Table of maximum atomic spin moment and maximum gap near the Fermi level: point defects in crystals that contain zirconium

For each of 11 point defects in crystals that contain zirconium, the table lists the maximum atomic spin moment and maximum gap near the Fermi level. These are computed values, obtained with LDA as implemented in VASP 6.6.1. All structures come from a preceding relaxation carried out with PBEsol.

| crystal | crystal structure | defect | max. spin moment of an atom (μB) | max. gap near the Fermi level (eV) |
|---|---|---|---|---|
| Zr3GeO8 | I-42m | Nb-doped, cell of 24 atoms | 0.8 | 3.129 |
| ZrHfSi2O8 | I-4m2 | Si vacancy (site 1 of 2), cell of 35 atoms | 0.7 | 3.806 |
| ZrO2 | Ccce | Nb-doped, +2% biaxial strain in the (110) plane, cell of 24 atoms | 0.7 | 3.337 |
| ZrHfSiGeO8 | I-4 | Ta-doped, cell of 48 atoms | 0.6 | 3.800 |
| ZrHfO4 | P-4m2 | Hf vacancy, cell of 23 atoms | 0.5 | 3.100 |
| ZrHf3O8 | P-4m2 | Hf vacancy (site 2 of 2), cell of 47 atoms | 0.5 | 3.558 |
| ZrGePb2O6 | I4mm | 8.33% N | 0.5 | 1.629 |
| ZrTi3O8 | C222 | In-doped, cell of 36 atoms | 0.4 | 2.050 |
| Ba2ZrTiO6 | P4mm | As-doped, cell of 40 atoms | 0.3 | 0.848 |
| ZrHfN2Cl2 | – | Hf vacancy, sheet, cell of 23 atoms | 0.3 | 1.873 |
| ZrSi3Ge2N8 | Pm | N vacancy (site 1 of 8), cell of 41 atoms | 0.2 | 0.956 |

In most cases, the crystals with a larger maximum gap near the Fermi level are also those with a larger maximum atomic spin moment. One exception is Ta-doped ZrHfSiGeO8. Its maximum gap near the Fermi level is larger than that of Nb-doped Zr3GeO8 (3.800 eV against 3.129 eV), and still its maximum atomic spin moment, at 0.6 μB, is smaller than that of Nb-doped Zr3GeO8, at 0.8 μB. We also find the tendency broken for In-doped ZrTi3O8 relative to ZrGePb2O6 with 8.33% N. Even though the maximum gap near the Fermi level of In-doped ZrTi3O8 is larger (2.050 eV, against 1.629 eV for ZrGePb2O6 with 8.33% N), the computed maximum atomic spin moment of In-doped ZrTi3O8, 0.4 μB, is smaller than the 0.5 μB obtained for ZrGePb2O6 with 8.33% N. The 5 crystals that contain hafnium have a mean maximum gap near the Fermi level of 3.227 eV. For the others, the mean is 1.992 eV.